# Minimum direct gaps of crystals that contain gallium, as calculated

For 18 crystals that contain gallium we calculated the minimum direct gaps with GLLB-SC in GPAW 26.7.0, and the table collects the results. The geometry of each crystal comes from an earlier relaxation with PBE+D3(BJ). Keep in mind that the mean atomic mass comes from the formula, not from the calculations.

| crystal | structure | mean atomic mass (u) | minimum direct gap (eV) |
|---|---|---|---|
| GaTe | C2/m | 98.66 | 1.3 |
| Ga2SeS | P-3m1 | 62.62 | 2.1 |
| Ga3Te2Se | Cm | 90.56 | 1.2 |
| GaInTeSe | P3m1 | 97.78 | 0.5 |
| Ga3Se2S | Cm | 66.53 | 1.8 |
| GaSe | R3m | 74.35 | 1.5 |
| Ga4N3Cl3 | Cm | 42.73 | 3.9 |
| GaIn3Se2S2 | P3m1 | 79.53 | 1.3 |
| Ga8Te2Se5S | P3m1 | 77.49 | 0.8 |
| Ga4Se3S | P3m1 | 68.48 | 1.7 |
| Ga8Se7S | P3m1 | 71.42 | 1.6 |
| Ga4SeS3 | P3m1 | 56.76 | 2.3 |
| Ga2TeSe | P-3m1 | 86.50 | 1.0 |
| Ga2TeSe | P-6m2 | 86.50 | 0.5 |
| GaTe | P6_3mc | 98.66 | 0.8 |
| Ga8Se7S | Cm | 71.42 | 1.6 |
| GaTeCl | Pnnm | 77.59 | 3.3 |
| GaIn3Te4 | P3m1 | 115.57 | 0.5 |

The mean atomic mass and the minimum direct gap mostly pull in opposite directions here. Where the mean atomic mass is higher, the minimum direct gap is usually smaller. Not every pair fits. For GaTe (C2/m) the mean atomic mass is 98.66 u and for Ga8Te2Se5S it is 77.49 u, so GaTe (C2/m) is ahead there. Its minimum direct gap, however, is larger: 1.3 eV for GaTe (C2/m), 0.8 eV for Ga8Te2Se5S. Look also at GaTeCl and Ga4Se3S. Here GaTeCl has the higher mean atomic mass, 77.59 u against 68.48 u, while its minimum direct gap, at 3.3 eV, is larger than that of Ga4Se3S, which is 1.7 eV. Group the crystals into those that contain indium, 3 of them, and the others. The mean minimum direct gap is 0.8 eV for the first group and 1.7 eV for the second. For Ga8Te2Se5S and GaTeCl the mean atomic mass is almost equal, 77.49 u versus 77.59 u. The minimum direct gap is not: 0.8 eV versus 3.3 eV. Keep in mind that a calculation of this kind cannot show whether each of these crystals can actually be made. Some of them exist only on paper.